### Maximum zone-centre phonon frequency without LO shift and lattice parameter a in crystals with the rock-salt structure

The table lists the calculated maximum zone-centre phonon frequency without LO shift and lattice parameter a of 20 crystals with the rock-salt structure, obtained with PET-MAD-S 1.6 in UPET.

| crystal | max. phonon at Γ, no LO shift (cm⁻¹) | a (Å) |
|---|---|---|
| CsCl | 102.3 | 6.99 |
| RbCl | 118.8 | 6.61 |
| BiTe | 91.1 | 6.46 |
| LuBi | 106.7 | 6.18 |
| AgI | 49.6 | 6.16 |
| SrS | 188.0 | 6.05 |
| YAs | 180.1 | 5.82 |
| RbF | 160.0 | 5.62 |
| NaCl | 173.2 | 5.60 |
| AgCl | 118.1 | 5.56 |
| YS | 284.4 | 5.53 |
| ScAs | 222.7 | 5.48 |
| ZrAs | 224.1 | 5.47 |
| TiSi | 422.2 | 5.06 |
| ZrC | 395.0 | 4.72 |
| HfC | 410.6 | 4.64 |
| MoC | 342.2 | 4.37 |
| MgO | 404.0 | 4.20 |
| CuO | 375.4 | 4.18 |
| AlN | 446.7 | 4.04 |

In most cases the maximum zone-centre phonon frequency without LO shift is lower where the lattice parameter a is larger. SrS departs from this: its lattice parameter a is larger than that of AgCl (6.05 Å against 5.56 Å), yet its maximum zone-centre phonon frequency without LO shift is higher (188.0 cm⁻¹ against 118.1 cm⁻¹).